### Distance to the site's neighbours and change in volume per atom of point defects in crystals that contain strontium

Here we have 11 point defects in crystals that contain strontium, and the table gives their distance to the site's neighbours and change in volume per atom as we calculate them with PET-OMat-S in UPET.

```
crystal	crystal structure	defect	mean distance to neighbours (Å)	change in volume (%)
Sr2MnFeO6	Fm-3m	Cr-doped, cell of 40 atoms	1.88	-0.16
SrFe2P4O14	P-1	Ti-doped, cell of 42 atoms	1.97	-0.01
SrMoO4	I4_1/a	Ti-doped, cell of 24 atoms	1.84	0.07
Sr2TiTaO6	I4/m	Nb-doped, cell of 40 atoms	2.05	0.10
SrCuO2	P4/mmm	8.33% Al	1.86	0.13
SrB6	Pm-3m	K-doped, cell of 56 atoms	3.09	0.21
Sr2Co2O5	P4/mmm	12.5% Mn	1.90	0.65
SrMg2As2	P-3m1	8.33% In, −3% biaxial strain in the (0001) plane	2.70	0.74
SrCaF4	P4/mmm	Y-doped, cell of 24 atoms	2.35	1.20
SrClF	P4/nmm	Te-doped, cell of 24 atoms	3.46	4.82
Sr2SnO4	Cmce	S-doped, cell of 28 atoms	2.49	5.28
```

The table shows a clear tendency. Crystals whose distance to the site's neighbours is larger mostly have a change in volume per atom that is larger too. Take Ti-doped SrFe2P4O14 and SrCuO2 with 8.33% Al. The distance to the site's neighbours of Ti-doped SrFe2P4O14 is larger, 1.97 Å against 1.86 Å, but its change in volume per atom, -0.01 %, is smaller than that of SrCuO2 with 8.33% Al, 0.13 %. We get a mean distance to the site's neighbours of 2.00 Å for the 7 crystals that contain oxygen and 2.90 Å for all the others.